Distance to the site's neighbours and change in volume per atom computed for point defects in crystals that contain mercury

The table below lists the distance to the site's neighbours and change in volume per atom of 8 point defects in crystals that contain mercury, calculated with r2SCAN in GPAW.

```json
[
  {"crystal": "Zn3Hg3TeSe5", "crystal structure": "P3m1", "defect": "20% Bi", "mean distance to neighbours (Å)": 2.889, "change in volume (%)": 3.11},
  {"crystal": "CdHg4S5", "crystal structure": "Imm2", "defect": "20% As", "mean distance to neighbours (Å)": 2.600, "change in volume (%)": 1.38},
  {"crystal": "HgCdSe2", "crystal structure": "Pmn2_1", "defect": "12.5% Bi", "mean distance to neighbours (Å)": 2.831, "change in volume (%)": 2.85},
  {"crystal": "HgS", "crystal structure": "zinc blende", "defect": "12.5% Cl", "mean distance to neighbours (Å)": 2.874, "change in volume (%)": 3.74},
  {"crystal": "Cd3Hg3SeS5", "crystal structure": "P3m1", "defect": "20% Bi", "mean distance to neighbours (Å)": 2.917, "change in volume (%)": 5.75},
  {"crystal": "MgCd2Hg3Te6", "crystal structure": "P3m1", "defect": "16.7% Au", "mean distance to neighbours (Å)": 2.750, "change in volume (%)": -1.55},
  {"crystal": "Zn5HgTeS5", "crystal structure": "P3m1", "defect": "Cd-doped, cell of 36 atoms", "mean distance to neighbours (Å)": 2.532, "change in volume (%)": 1.48},
  {"crystal": "CsHg2", "crystal structure": "cubic Laves", "defect": "25% Sn", "mean distance to neighbours (Å)": 3.213, "change in volume (%)": -2.96}
]
```

The largest distance to the site's neighbours in the table belongs to CsHg2 with 25% Sn, with 3.213 Å. The smallest belongs to Cd-doped Zn5HgTeS5, with 2.532 Å. The distance to the site's neighbours and the change in volume per atom show no clear relation in this table. Split the table into the 4 crystals that contain sulfur and the rest. The mean distance to the site's neighbours is 2.731 Å for the first group and 2.921 Å for the second.